Here we collect calculated values of the effective electron mass and band gap for 12 crystals that contain phosphorus. Every value comes from SCAN calculations run in VASP 6.6.1. The geometries used here come from an earlier relaxation with PBEsol.

| crystal | structure | electron mass (mₑ) | band gap (eV) |
|---|---|---|---|
| Ta2NbPO10 | Cm | 1.09 | 2.56 |
| Na2AsPH8O10 | Pm | 0.67 | 4.83 |
| AlBPN | Pmc2_1 | 0.53 | 0.98 |
| NaPH4O5 | P2_1/m | 0.51 | 6.01 |
| B2PN | P3m1 | 0.41 | 0.50 |
| Al5Sb3AsP | Cm | 0.37 | 1.02 |
| Al5Sb2As2P | Cm | 0.34 | 1.07 |
| AlInP2 | Pmn2_1 | 0.33 | 1.86 |
| Al2AsP | R3m | 0.32 | 1.68 |
| Na3Li3P2 | Pmmm | 0.23 | 0.87 |
| AlIn2Sb2P | I-4m2 | 0.05 | 0.47 |
| InCuSn2P4 | I-4 | 0.04 | 0.47 |

As a general trend, a crystal with a larger effective electron mass tends to have a larger band gap too. One case running against this is AlBPN, whose effective electron mass (0.53 mₑ) exceeds that of AlInP2 (0.33 mₑ) while its band gap (0.98 eV) is smaller than that of AlInP2 (1.86 eV).

Of the crystals listed, Ta2NbPO10 has the largest effective electron mass (1.09 mₑ) and InCuSn2P4 the smallest (0.04 mₑ). The mean effective electron mass is 0.76 mₑ among the 3 crystals that contain oxygen and 0.29 mₑ among those that do not.

Some of these crystals exist only on paper, and calculations of this kind do not show whether all of them can be made.